## Computed densities of states near the Fermi level across crystals that contain molybdenum

Calculated densities of states near the Fermi level for 12 crystals that contain molybdenum (r2SCAN, VASP). Geometries: taken from a prior relaxation with PBE+D3(BJ). The column of mean atomic mass was worked out from the formulae, not calculated.

```
crystal    structure  DOS within 0.2 eV of the Fermi level (states/eV per atom)  mean atomic mass (u)
ReMoTe4        P-6m2                                                       0.33                 132.1
ReMoSe4           Cm                                                       0.40                  99.7
ReMoSe4        P-6m2                                                       0.54                  99.7
NbMoTeSe3       P3m1                                                       0.60                  92.2
ZrMoPI          Pmm2                                                       0.48                  86.3
TiMoSe4        P-6m2                                                       0.18                  76.6
PtMoS4         P-6m2                                                       0.49                  69.9
WMoP2Cl2       P-6m2                                                       0.68                  68.8
NbMoSe2S2      P-6m2                                                       0.48                  68.5
ReMoS4         P-6m2                                                       0.56                  68.4
VMo2Se2S4         Cm                                                       0.38                  58.8
NbMoS4         P-6m2                                                       0.42                  52.8
```

Of all entries, WMoP2Cl2 shows the highest density of states near the Fermi level (0.68 states/eV per atom) and TiMoSe4 the lowest (0.18 states/eV per atom). No clear trend links the density of states near the Fermi level to the mean atomic mass here.